# Crystals of space group Cmc2_1, calculated volumes per atom

The volumes per atom given here for 15 crystals of space group Cmc2_1 come from r2SCAN calculations in the unnamed plane-wave code. The formula, not the calculation, gives the mean atomic mass.

\begin{tabular}{lrr}
\hline
crystal & mean atomic mass (u) & volume per atom (Å³) \\
\hline
CrMo2N3 & 48 & 9.385 \\
Al2GaN3 & 28 & 10.727 \\
Mg2PN3 & 20 & 10.781 \\
TaNbN2 & 75 & 10.815 \\
LiGe2N3 & 32 & 11.061 \\
MgZn2O3 & 34 & 11.807 \\
MgZrTiO5 & 30 & 12.403 \\
LuTaO4 & 70 & 12.998 \\
AlIn2N3 & 50 & 13.593 \\
WP2 & 82 & 14.785 \\
Ag5SbS4 & 79 & 21.252 \\
SiGe3Sn2 & 81 & 25.904 \\
In3SbAs2 & 103 & 30.575 \\
Ba2CdAs2 & 107 & 32.881 \\
Ba2YInTe5 & 124 & 37.211 \\
\hline
\end{tabular}

As a rule, the mean atomic mass is higher where the volume per atom is larger. MgZrTiO5 is an exception: its volume per atom is larger than that of CrMo2N3 (12.403 Å³ against 9.385 Å³), yet its mean atomic mass is lower (30 u against 48 u).

MgZn2O3 is also an exception: its volume per atom is larger than that of TaNbN2 (11.807 Å³ against 10.815 Å³), yet its mean atomic mass, 34 u, is lower than the 75 u of TaNbN2. Ba2YInTe5 has the largest volume per atom in the table (37.211 Å³), CrMo2N3 the smallest volume per atom (9.385 Å³).